Listed here are 17 crystals of space group P4/mmm together with their elastic constant C12 and formation energy, each value having been calculated at the LDA level in CP2K.

\begin{tabular}{lrr}
\hline
crystal & C12 (GPa) & formation energy (eV/atom) \\
\hline
Cd2Sn2TeSe3 & 27.9 & -0.36 \\
HgGeTeSe & 64.0 & -0.08 \\
GeSnSe2 & 63.3 & -0.26 \\
YScN2 & 103.2 & -2.20 \\
TiVCN & 233.7 & -1.27 \\
YScAs2 & 81.8 & -1.54 \\
YInN2 & 86.4 & -1.06 \\
GaInS2 & 68.1 & -0.55 \\
CdHgTeSe & 62.5 & -0.22 \\
YScP2 & 89.3 & -1.64 \\
In2TeSe & 56.7 & -0.15 \\
CuI2 & 39.3 & -0.17 \\
ScGaN2 & 77.8 & -1.29 \\
SnPb3Te3Se & 56.1 & -0.36 \\
Ge2Sn2TeSe3 & 7.8 & -0.21 \\
MgHgTeSe & 53.1 & -0.52 \\
GeSnS2 & 75.4 & -0.37 \\
\hline
\end{tabular}

The extremes of the formation energy in this set are HgGeTeSe, at -0.08 eV/atom, and YScN2, at -2.20 eV/atom, the former being the highest and the latter the lowest. As a rule, those crystals whose formation energy is higher have an elastic constant C12 that is lower. Not every pair follows the trend. HgGeTeSe, whose formation energy is higher than that of Cd2Sn2TeSe3 (-0.08 eV/atom versus -0.36 eV/atom), has an elastic constant C12 of 64.0 GPa, which is higher than the 27.9 GPa found for Cd2Sn2TeSe3. A further counterexample is provided by GeSnSe2 and MgHgTeSe. Although the formation energy of GeSnSe2 is higher (-0.26 eV/atom against -0.52 eV/atom), its elastic constant C12 is higher, at 63.3 GPa as opposed to 53.1 GPa for MgHgTeSe. Although the formation energy of TiVCN (-1.27 eV/atom) is close to that of ScGaN2 (-1.29 eV/atom), the two differ markedly in elastic constant C12, with 233.7 GPa and 77.8 GPa. A steady rise in the formation energy is seen down the group in the series YScN2 -2.20 eV/atom, YScP2 -1.64 eV/atom, YScAs2 -1.54 eV/atom.